**Table of mean nearest-neighbour distance and band gap for crystals of space group Immm**

The table listed the mean nearest-neighbour distance and band gap of 15 crystals of space group Immm, calculated with optB88-vdW in CP2K.

| crystal | mean nearest-neighbour distance (Å) | band gap (eV) |
|---|---|---|
| MgScB4 | 2.02 | 0.000 |
| Hf3SnO8 | 2.08 | 2.526 |
| AlGa2N3 | 2.09 | 0.868 |
| YGa2N3 | 2.16 | 0.678 |
| TaNb2N3 | 2.18 | 0.000 |
| Ta3Nb2C5 | 2.23 | 0.000 |
| HfTa2C3 | 2.25 | 0.000 |
| K2PdO2 | 2.35 | 1.401 |
| Ta3Nb2Si5 | 2.58 | 0.000 |
| VPd2 | 2.70 | 0.000 |
| K2PdS2 | 2.74 | 0.995 |
| TaPd2 | 2.79 | 0.000 |
| NbPd2 | 2.81 | 0.000 |
| K2PdSe2 | 2.86 | 0.721 |
| Ba3SrSb2 | 3.56 | 0.000 |

Sorting the crystals by mean nearest-neighbour distance left their values of band gap without any clear pattern. Down the group, the mean nearest-neighbour distance did not change in one direction throughout: VPd2 2.70 Å, NbPd2 2.81 Å, TaPd2 2.79 Å. The largest mean nearest-neighbour distance was calculated for Ba3SrSb2, at 3.56 Å, and the smallest mean nearest-neighbour distance for MgScB4, at 2.02 Å. Hf3SnO8 and AlGa2N3 had nearly the same mean nearest-neighbour distance, 2.08 Å and 2.09 Å, but clearly different values of band gap, 2.526 eV and 0.868 eV.